Point defects in crystals that contain aluminium and their computed substitution energy and change in volume per atom

For 11 point defects in crystals that contain aluminium I ran PBE calculations in GPAW. The table shows the resulting substitution energy and change in volume per atom.

| crystal | crystal structure | defect | substitution energy (eV) | change in volume (%) |
|---|---|---|---|---|
| Al4CuRh | I422 | Zn-doped, cell of 24 atoms | 0.5 | 0.01 |
| AlAs | zinc blende | Ge-doped, cell of 54 atoms | 1.9 | 0.24 |
| AlGa4As5 | R3m | Sn-doped, cell of 40 atoms | 1.1 | 2.05 |
| Al10WMo | P312 | Sn-doped, cell of 36 atoms | 1.1 | 1.43 |
| Al3SbAs2 | I-4m2 | S-doped, cell of 30 atoms | -0.5 | -2.61 |
| AlInS3 | R3c | Sb-doped, cell of 30 atoms | 2.5 | 4.35 |
| Al3AsP2 | Cm | Ge-doped, cell of 24 atoms | 1.9 | 0.42 |
| Al3Sb2As | P3m1 | Ge-doped, cell of 24 atoms | 1.1 | 0.79 |
| V3Al | Pm-3n | Ga-doped, cell of 32 atoms | -0.1 | -0.14 |
| AlP | zinc blende | Ga-doped, cell of 32 atoms | 0.5 | 0.12 |
| BaSrAl8 | C2/m | In-doped, cell of 30 atoms | 0.0 | 1.31 |

Of all the entries, Sb-doped AlInS3 comes out with the highest substitution energy (2.5 eV), while the lowest substitution energy belongs to S-doped Al3SbAs2 (-0.5 eV). As a rough trend, the entries with a larger change in volume per atom also have a higher substitution energy. One case that doesn't fit is In-doped BaSrAl8 compared with Ge-doped AlAs. The change in volume per atom of In-doped BaSrAl8 is 1.31 % and that of Ge-doped AlAs is 0.24 %, but the substitution energy of In-doped BaSrAl8 (0.0 eV) is lower than the 1.9 eV of Ge-doped AlAs.